We use GPAW to calculate, with PBE, the maximum shift of a host atom, outward shift of the neighbours and maximum gap near the Fermi level of 15 point defects in crystals that contain germanium. The table collects the results.

```
crystal      crystal structure                                                    defect  max. shift of a host atom (Å)  mean outward shift of neighbours (Å)  max. gap near the Fermi level (eV)
SiGe2                     P3m1         Ge-on-Si antisite (site 1 of 2), cell of 24 atoms                          0.048                                  0.04                                 0.3
SiGe                      C2/m         Ge-on-Si antisite (site 1 of 3), cell of 36 atoms                          0.046                                  0.04                                 0.5
Si6GeC5                   P31m          Si-on-C antisite (site 2 of 2), cell of 36 atoms                          0.325                                  0.26                                 1.3
Mg4SiGeO8                 P3m1                 O vacancy (site 1 of 4), cell of 27 atoms                          0.217                                 -0.22                                 3.1
GeO2                  P4_32_12                               O vacancy, cell of 23 atoms                          0.380                                 -0.28                                 3.3
Si11Ge                      Cm        Ge-on-Si antisite (site 7 of 11), cell of 36 atoms                          0.045                                  0.04                                 0.6
Ge2Sn4Te5Se               P3m1         Ge-on-Te antisite (site 1 of 5), cell of 36 atoms                          0.335                                 -0.33                                 0.2
GeSnO4                    Cmmm                       Sn-on-Ge antisite, cell of 24 atoms                          0.124                                  0.10                                 1.1
Si3Ge                     P3m1                       Si-on-Ge antisite, cell of 36 atoms                          0.047                                 -0.04                                 0.4
SiGe5N8                     Pm                 N vacancy (site 1 of 8), cell of 27 atoms                          0.332                                 -0.08                                 0.9
Si2GeSnO8                 Cmmm  O vacancy (next to 1 O, 2 Si and 1 Sn), cell of 23 atoms                          0.808                                 -0.22                                 2.3
Si3Ge3N8                    Pm                 N vacancy (site 4 of 8), cell of 27 atoms                          0.034                                 -0.02                                 1.7
GeSb2Te4                     –  Te-on-Sb antisite (site 2 of 2), sheet, cell of 28 atoms                          0.694                                  0.13                                 0.2
Si2GeN4                  I-42d                       Ge-on-Si antisite, cell of 28 atoms                          0.098                                  0.10                                 3.0
Si7Ge3                      Cm         Ge-on-Si antisite (site 7 of 7), cell of 30 atoms                          0.044                                  0.04                                 0.6
```

Splitting the table, we find a mean maximum gap near the Fermi level of 2.5 eV among the 4 crystals that contain oxygen and 0.9 eV among the remaining ones. Knowing the maximum gap near the Fermi level of a crystal in this table tells us little about its outward shift of the neighbours.